I've put the effective electron mass, minimum direct gap and mean nearest-neighbour distance of 8 crystals of space group P2_1/c that contain oxygen into the table below. The figures come from PBE calculations run in VASP. The mean atomic masses come straight from the chemical formulae rather than from the calculations.

| crystal | electron mass (mₑ) | minimum direct gap (eV) | mean nearest-neighbour distance (Å) | mean atomic mass (u) |
|---|---|---|---|---|
| Li2ZnO2 | 0.49 | 2.32 | 1.9182 | 22.3 |
| Ba2Bi2O5 | 0.67 | 2.13 | 2.2343 | 85.8 |
| Sr2ZrHfO6 | 0.69 | 3.87 | 2.1872 | 54.1 |
| Ca2Bi2O5 | 0.88 | 2.07 | 2.1692 | 64.2 |
| Sr2Bi2O5 | 1.05 | 2.24 | 2.2015 | 74.8 |
| Ba2As2O5 | 1.10 | 3.08 | 1.9969 | 56.1 |
| Ca3WO6 | 1.15 | 3.37 | 2.0570 | 40.0 |
| ScTaO4 | 1.40 | 3.70 | 1.9683 | 48.3 |

The mean nearest-neighbour distance is largest for Ba2Bi2O5, at 2.2343 Å, and smallest for Li2ZnO2, at 1.9182 Å. In most cases a higher mean atomic mass goes with a larger mean nearest-neighbour distance, although there are exceptions. Ca2Bi2O5 goes against this: its mean atomic mass is higher than that of Sr2ZrHfO6 (64.2 u against 54.1 u), yet its mean nearest-neighbour distance is smaller (2.1692 Å against 2.1872 Å). Replacing one element by the next one down its group raises the mean nearest-neighbour distance at each step: Ca2Bi2O5 2.1692 Å, Sr2Bi2O5 2.2015 Å, Ba2Bi2O5 2.2343 Å.